# Calculated density and lattice parameter a for crystals of space group Pm-3m that contain bismuth

For 8 crystals of space group Pm-3m that contain bismuth, density and lattice parameter a were computed using PBE in VASP 6.6.1, and the results are collected below. The column for mean atomic mass is taken from the formula of each crystal.

| crystal | mean atomic mass (u) | density (g/cm³) | a (Å) |
|---|---|---|---|
| BiCl3O | 66.27 | 3.507 | 5.39 |
| CaCr3Bi | 81.01 | 4.453 | 5.33 |
| Li3ReBi | 83.20 | 6.289 | 4.79 |
| Bi2H3 | 84.20 | 8.799 | 4.31 |
| Zn3BiO | 84.22 | 8.015 | 4.44 |
| Na3AuBi | 94.98 | 4.817 | 5.47 |
| Sr3BBi | 96.53 | 4.755 | 5.53 |
| SnBi3O | 152.33 | 9.789 | 5.06 |

Broadly, where the lattice parameter a is larger, the density is lower. Compare Na3AuBi with CaCr3Bi. The lattice parameter a of Na3AuBi is 5.47 Å, that of CaCr3Bi 5.33 Å, and yet the density of Na3AuBi (4.817 g/cm³) is higher than that of CaCr3Bi (4.453 g/cm³). At 5.53 Å, the lattice parameter a of Sr3BBi is the largest in the set, while Bi2H3 sits at the bottom with 4.31 Å.